I run PBE calculations in VASP for 9 crystals of space group I4_1md, and the table shows the resulting net spin moment per atom and formation energy. The mean atomic mass is taken from the formula, not from the calculations.

```
crystal      net moment per atom (μB)  formation energy (eV/atom)  mean atomic mass (u)
TiTaO4                            0.2                      -2.875                    49
FeSbO4                            0.5                      -1.316                    40
CaNiAs                            0.0                      -0.821                    58
CaCoP                             0.1                      -0.750                    43
ScMnP                             0.0                      -0.721                    44
Sr3Ni3SbAs2                       0.0                      -0.708                    79
CaNiSb                            0.0                      -0.639                    74
La2Al7Ni                          0.0                      -0.498                    53
La2Cr7Ni                          0.0                       0.367                    70
```

- Crystals with a higher formation energy mostly have a smaller net spin moment per atom, though not without exception.
- FeSbO4 and TiTaO4 go against this: FeSbO4 has the higher formation energy (-1.316 eV/atom against -2.875 eV/atom), yet its net spin moment per atom is larger, 0.5 μB against 0.2 μB.
- The formation energy is highest for La2Cr7Ni, at 0.367 eV/atom, and lowest for TiTaO4, at -2.875 eV/atom.
- The crystals that contain nickel (5 of them) have a mean formation energy of -0.460 eV/atom, the others one of -1.415 eV/atom.